### Maximum zone-centre phonon frequency without LO shift and volume per atom across a set of crystals with the rock-salt structure

The table below lists the maximum zone-centre phonon frequency without LO shift and volume per atom of 13 crystals with the rock-salt structure, which I calculated with PET-MAD-S 1.6 in UPET. I took the mean atomic mass directly from the formula, as it did not come out of the calculations.

```json
[
  {"crystal": "TiC", "mean atomic mass (u)": 29.94, "max. phonon at Γ, no LO shift (cm⁻¹)": 468, "volume per atom (Å³)": 10.251},
  {"crystal": "MoC", "mean atomic mass (u)": 53.98, "max. phonon at Γ, no LO shift (cm⁻¹)": 342, "volume per atom (Å³)": 10.426},
  {"crystal": "RbCl", "mean atomic mass (u)": 60.46, "max. phonon at Γ, no LO shift (cm⁻¹)": 119, "volume per atom (Å³)": 36.152},
  {"crystal": "YAs", "mean atomic mass (u)": 81.91, "max. phonon at Γ, no LO shift (cm⁻¹)": 180, "volume per atom (Å³)": 24.646},
  {"crystal": "RbBr", "mean atomic mass (u)": 82.69, "max. phonon at Γ, no LO shift (cm⁻¹)": 87, "volume per atom (Å³)": 41.734},
  {"crystal": "NbGe", "mean atomic mass (u)": 82.77, "max. phonon at Γ, no LO shift (cm⁻¹)": 247, "volume per atom (Å³)": 17.993},
  {"crystal": "LaS", "mean atomic mass (u)": 85.48, "max. phonon at Γ, no LO shift (cm⁻¹)": 236, "volume per atom (Å³)": 25.598},
  {"crystal": "LuN", "mean atomic mass (u)": 94.49, "max. phonon at Γ, no LO shift (cm⁻¹)": 322, "volume per atom (Å³)": 13.086},
  {"crystal": "AgI", "mean atomic mass (u)": 117.39, "max. phonon at Γ, no LO shift (cm⁻¹)": 50, "volume per atom (Å³)": 29.201},
  {"crystal": "InSb", "mean atomic mass (u)": 118.29, "max. phonon at Γ, no LO shift (cm⁻¹)": 97, "volume per atom (Å³)": 28.053},
  {"crystal": "ScBi", "mean atomic mass (u)": 126.97, "max. phonon at Γ, no LO shift (cm⁻¹)": 180, "volume per atom (Å³)": 27.283},
  {"crystal": "YBi", "mean atomic mass (u)": 148.94, "max. phonon at Γ, no LO shift (cm⁻¹)": 133, "volume per atom (Å³)": 31.616},
  {"crystal": "PbTe", "mean atomic mass (u)": 167.40, "max. phonon at Γ, no LO shift (cm⁻¹)": 34, "volume per atom (Å³)": 35.148}
]
```

The volume per atom ranged from 10.251 Å³ for TiC up to 41.734 Å³ for RbBr. The volume per atom and the maximum zone-centre phonon frequency without LO shift tended to move in opposite directions: where the volume per atom was larger, the maximum zone-centre phonon frequency without LO shift was mostly lower. One exception was RbCl: its volume per atom was larger than that of AgI (36.152 Å³ against 29.201 Å³), yet its maximum zone-centre phonon frequency without LO shift was higher (119 cm⁻¹ against 50 cm⁻¹). The comparison of RbBr with PbTe was one more case that did not follow the trend. The volume per atom was larger for RbBr, at 41.734 Å³ compared with 35.148 Å³ for PbTe, yet the maximum zone-centre phonon frequency without LO shift of RbBr was higher, at 87 cm⁻¹ compared with 34 cm⁻¹.